This table covers 14 crystals that contain copper. For each crystal it gives Fermi velocity and density of states near the Fermi level, as calculated with PBE in CP2K. Before these calculations, all structures were relaxed with PBEsol.

```
crystal,mean Fermi velocity (×10⁵ m/s),DOS within 0.2 eV of the Fermi level (states/eV per atom)
CrInFeCu (P4mm),1.66,1.7
CoNiCuRu (I-4m2),2.09,1.4
NiCuRh (P3m1),2.18,1.7
CrInCuRu (P4mm),2.24,1.4
TiCuW2 (R3m),2.88,1.1
CoCuPtRu (P4mm),2.99,0.9
CuO (P4_2/mmc),3.05,0.5
CoCu (NiAs type),3.73,0.8
TiCu (P4/nmm),3.96,0.6
ZrCu (R-3m),4.05,1.1
CuRu (R-3m),4.09,1.1
NiCu3 (Cu3Au type),4.83,0.5
CuPtTe2 (P4/mmm),8.57,0.6
GaCu2Ag (F-43m),12.11,0.3
```

Of the crystals in the table, GaCu2Ag has the highest Fermi velocity, at 12.11 ×10⁵ m/s. The lowest Fermi velocity belongs to CrInFeCu, at 1.66 ×10⁵ m/s. Crystals with a higher density of states near the Fermi level mostly have a lower Fermi velocity. The rule has exceptions. Compare CuRu with CuO. The density of states near the Fermi level of CuRu is higher: 1.1 states/eV per atom against 0.5 states/eV per atom. The Fermi velocity of CuRu is higher: 4.09 ×10⁵ m/s against 3.05 ×10⁵ m/s.